# Surface energy, work function and mean nearest-neighbour distance of selected films with (0001) faces

For 13 films with (0001) faces I calculated surface energy, work function and mean nearest-neighbour distance with PBEsol. The runs were done in the unnamed code, and the results are in the table.

```json
[
  {"crystal": "Lu(0001)", "crystal structure": "hcp", "film": "8.0 Å", "surface energy (J/m²)": 1.27, "work function (eV)": 3.38, "mean nearest-neighbour distance (Å)": 3.30},
  {"crystal": "SnPb3(0001)", "crystal structure": "P6_3/mmc", "film": "11.3 Å", "surface energy (J/m²)": 0.36, "work function (eV)": 3.96, "mean nearest-neighbour distance (Å)": 3.28},
  {"crystal": "Mg3Sn(0001)", "crystal structure": "P6_3/mmc", "film": "5.2 Å", "surface energy (J/m²)": 0.61, "work function (eV)": 3.85, "mean nearest-neighbour distance (Å)": 3.12},
  {"crystal": "PaPt3(0001)", "crystal structure": "P6_3/mmc", "film": "5.0 Å", "surface energy (J/m²)": 1.54, "work function (eV)": 4.72, "mean nearest-neighbour distance (Å)": 2.82},
  {"crystal": "Te(0001)", "crystal structure": "P3_221", "film": "10.0 Å", "surface energy (J/m²)": 0.48, "work function (eV)": 4.39, "mean nearest-neighbour distance (Å)": 2.80},
  {"crystal": "Ti3Ga(0001)", "crystal structure": "P6_3/mmc", "film": "11.5 Å", "surface energy (J/m²)": 2.17, "work function (eV)": 4.21, "mean nearest-neighbour distance (Å)": 2.74},
  {"crystal": "Pt2Sn3(0001)", "crystal structure": "P6_3/mmc", "film": "6.5 Å", "surface energy (J/m²)": 0.88, "work function (eV)": 3.93, "mean nearest-neighbour distance (Å)": 2.70},
  {"crystal": "Ti(0001)", "crystal structure": "P6/mmm", "film": "6.5 Å", "surface energy (J/m²)": 2.10, "work function (eV)": 3.40, "mean nearest-neighbour distance (Å)": 2.63},
  {"crystal": "Cu3Sn(0001)", "crystal structure": "P6_3/mmc", "film": "6.4 Å", "surface energy (J/m²)": 1.17, "work function (eV)": 4.64, "mean nearest-neighbour distance (Å)": 2.61},
  {"crystal": "MoSiSn(0001)", "crystal structure": "P3_212", "film": "7.0 Å", "surface energy (J/m²)": 1.50, "work function (eV)": 4.34, "mean nearest-neighbour distance (Å)": 2.56},
  {"crystal": "Ga3Pt2(0001)", "crystal structure": "P-3m1", "film": "15.8 Å", "surface energy (J/m²)": 1.25, "work function (eV)": 4.46, "mean nearest-neighbour distance (Å)": 2.55},
  {"crystal": "Ni(0001)", "crystal structure": "R-3m", "film": "12.0 Å", "surface energy (J/m²)": 2.26, "work function (eV)": 5.23, "mean nearest-neighbour distance (Å)": 2.43},
  {"crystal": "V2O3(0001)", "crystal structure": "R-3c", "film": "4.7 Å", "surface energy (J/m²)": 1.89, "work function (eV)": 3.25, "mean nearest-neighbour distance (Å)": 1.81}
]
```

I see no consistent connection between work function and mean nearest-neighbour distance in these data. Lu(0001) and Ti(0001) have nearly the same work function (3.38 eV and 3.40 eV) but clearly different mean nearest-neighbour distance (3.30 Å and 2.63 Å).